Here 6 point defects in crystals that contain titanium are set out with their density of states near the Fermi level and maximum atomic spin moment. None of these figures is measured: each was computed with LAK in VASP. All geometries were taken from earlier relaxations with PBEsol.

\begin{tabular}{lrrrr}
\hline
crystal & crystal structure & defect & DOS within 0.4 eV of the Fermi level (states/eV per atom) & max. spin moment of an atom (μB) \\
\hline
Ti2NbMoN4 & P3m1 & Nb-on-Ti antisite (site 1 of 2), cell of 32 atoms & 0.40 & 0.4 \\
Sr2TiRuO6 & I4/m & 8.33\% F & 0.19 & 1.3 \\
HfTiV2O8 & Pm & 12.5\% Cl & 0.12 & 1.6 \\
NaTiBrN & R3m & 14.3\% S & 0.22 & 0.6 \\
TiZnPd2 & P4/mmm & 25\% Mn & 0.52 & 4.2 \\
ZrTi3Cr2N6 & P2/m & 16.7\% C & 0.31 & 2.5 \\
\hline
\end{tabular}

The density of states near the Fermi level does not follow the maximum atomic spin moment in any obvious way here. Looking down the density of states near the Fermi level column, the values run from 0.12 states/eV per atom for HfTiV2O8 with 12.5% Cl up to 0.52 states/eV per atom for TiZnPd2 with 25% Mn.